### Data brief on hydrogen interstitials: maximum atomic spin moment and gap between filled and empty levels

This brief covers 7 hydrogen interstitials. The maximum atomic spin moment and gap between filled and empty levels in the table come from my PBEsol calculations in GPAW.

| crystal | crystal structure | defect | max. spin moment of an atom (μB) | gap between filled and empty levels (eV) |
|---|---|---|---|---|
| Fe2Se3O9 | P6_3/m | H interstitial, cell of 29 atoms | 3.860 | 0.000 |
| Cr2O3 | R-3c | H interstitial, cell of 41 atoms | 2.795 | 0.268 |
| VCu3Se4 | P-43m | H interstitial, cell of 33 atoms | 0.710 | 0.000 |
| Zr2HfTiO8 | Pm | H interstitial, cell of 25 atoms | 0.407 | 0.000 |
| Li3SbS3 | R-3 | H interstitial, cell of 29 atoms | 0.263 | 0.129 |
| Rb2IBr | P4/mmm | H interstitial, cell of 33 atoms | 0.205 | 1.697 |
| ZnSe | wurtzite | H interstitial, cell of 37 atoms | 0.152 | 0.384 |

The maximum atomic spin moment and the gap between filled and empty levels tend to move in opposite directions in this table. I note an exception in the H interstitial in Cr2O3 and the H interstitial in Zr2HfTiO8. The maximum atomic spin moment is 2.795 μB for the H interstitial in Cr2O3 and 0.407 μB for the H interstitial in Zr2HfTiO8, and the gap between filled and empty levels is 0.268 eV and 0.000 eV, so the gap between filled and empty levels of the H interstitial in Cr2O3 is larger.